The table below lists electron affinity, band gap and ionisation energy for 13 films with (11-20) faces that contain oxygen, calculated with PBE in SIESTA 5.4.2. All structures had been relaxed with PBEsol before these calculations.

| crystal | crystal structure | film | electron affinity (eV) | band gap (eV) | ionisation energy (eV) |
|---|---|---|---|---|---|
| CdAs2O6(11-20) | P-31m | 7.3 Å | 5.8 | 1.6 | 7.447 |
| Sc2O3(11-20) | R-3 | 10.7 Å | 2.5 | 3.7 | 6.294 |
| Li2NbBiO6(11-20) | R-3 | 10.4 Å | 6.1 | 0.9 | 7.008 |
| CuScO2(11-20) | P6_3/mmc | 8.0 Å | 1.8 | 2.2 | 4.015 |
| MgHgO2(11-20) | P3m1 | 6.7 Å | 4.1 | 1.6 | 5.669 |
| LiNbO2(11-20) | P6_3/mmc | 7.2 Å | 2.3 | 0.5 | 2.756 |
| La2ScAlO6(11-20) | R-3 | 11.1 Å | 2.0 | 3.8 | 5.796 |
| LiNbO3(11-20) | R3c | 10.3 Å | 3.7 | 3.1 | 6.805 |
| AlGaO3(11-20) | R-3 | 7.3 Å | 4.6 | 2.3 | 6.982 |
| KSbO3(11-20) | R-3 | 5.4 Å | 3.4 | 2.5 | 5.915 |
| CdSnO3(11-20) | R-3 | 8.2 Å | 5.5 | 1.2 | 6.779 |
| NaNbO3(11-20) | R3c | 11.0 Å | 3.8 | 2.5 | 6.256 |
| AlInO3(11-20) | R3c | 10.3 Å | 4.7 | 1.9 | 6.577 |

Ionisation energy generally follows electron affinity: crystals whose electron affinity is larger mostly have a higher ionisation energy. An exception: MgHgO2(11-20) has an electron affinity of 4.1 eV against 2.5 eV for Sc2O3(11-20), so the larger value, but an ionisation energy of 5.669 eV against 6.294 eV, which is lower. The same deviation appears for CdSnO3(11-20) and AlGaO3(11-20). With 5.5 eV against 4.6 eV, the electron affinity of CdSnO3(11-20) is larger. Its ionisation energy, 6.779 eV, is nevertheless lower than that of AlGaO3(11-20), 6.982 eV. Of all entries, Li2NbBiO6(11-20) shows the largest electron affinity and CuScO2(11-20) the smallest: 6.1 eV against 1.8 eV.